## Crystals of space group P31m, calculated formation energy, Debye temperature, shear modulus and elastic constant C12

Listed below are 7 crystals of space group P31m together with their formation energy, Debye temperature, shear modulus and elastic constant C12. All values were calculated with PET-MAD-S 1.6 using UPET 0.3.1.

```
crystal     formation energy (eV/atom)  elastic Debye temperature (K)  shear modulus (GPa)  C12 (GPa)
Sc5AlN6                        -1.9679                          629.5                 71.1        167
In5BN6                         -0.1449                          450.9                 71.4        127
Al2Ga3InN6                     -0.8999                          642.7                106.4        125
Al5GaP6                        -0.6942                          517.5                 48.3         54
Si2GeSn                         0.0909                          350.6                 39.9         46
Al5GaAs6                       -0.5759                          369.2                 39.6         46
Al5GaSb6                       -0.2473                          269.8                 27.8         36
```

Among the listed crystals, the Debye temperature is highest for Al2Ga3InN6, at 642.7 K, and lowest for Al5GaSb6, at 269.8 K. When the crystals are compared by shear modulus, those with the higher values are mostly found to have a higher Debye temperature too. An exception is found for In5BN6 and Sc5AlN6: the shear modulus of In5BN6 is higher (71.4 GPa against 71.1 GPa), yet its Debye temperature is lower (450.9 K against 629.5 K). Although the shear modulus is nearly the same for Sc5AlN6 (71.1 GPa) and In5BN6 (71.4 GPa), their Debye temperature is not: 629.5 K for Sc5AlN6, 450.9 K for In5BN6.